# Minimum direct gaps for a set of crystals that contain bismuth

The table lists the minimum direct gaps of 13 crystals that contain bismuth, calculated with PBEsol in GPAW. The calculations used structures relaxed at the PBE level. The mean atomic mass column is obtained from composition alone, not from the calculations.

| crystal | minimum direct gap (eV) | mean atomic mass (u) |
|---|---|---|
| NaBiS2 (Fdd2) | 1.2 | 74 |
| Ca2TaBiO6 (I4/m) | 2.4 | 57 |
| CsBiF6 (R-3) | 3.0 | 57 |
| ScPb2BiO6 (Fm-3m) | 1.8 | 76 |
| Sr2TaBiO6 (I4/m) | 2.6 | 66 |
| CsBiO2 (C2/c) | 2.3 | 93 |
| Ba2NaLiBi2 (P-62m) | 0.4 | 120 |
| TaPb2BiO6 (Amm2) | 1.9 | 90 |
| TaBi2PO8 (Cm) | 3.1 | 63 |
| GaIn2BiO6 (R3) | 2.3 | 60 |
| CaBi2O4 (Cmcm) | 1.4 | 75 |
| CsZr2BiO6 (P4/mmm) | 2.5 | 62 |
| Bi2SO2 (I4/mmm) | 1.5 | 96 |

The minimum direct gap ranges from 0.4 eV for Ba2NaLiBi2 to 3.1 eV for TaBi2PO8. In most cases the mean atomic mass is lower where the minimum direct gap is larger. Compared with NaBiS2, CsBiO2 has a larger minimum direct gap (2.3 eV against 1.2 eV), while its mean atomic mass is higher (93 u against 74 u). The 3 crystals that contain caesium have a mean minimum direct gap of 2.6 eV, against 1.9 eV for the remainder.

The synthesisability of these crystals is outside the scope of such calculations. Some have not been prepared and are known only theoretically.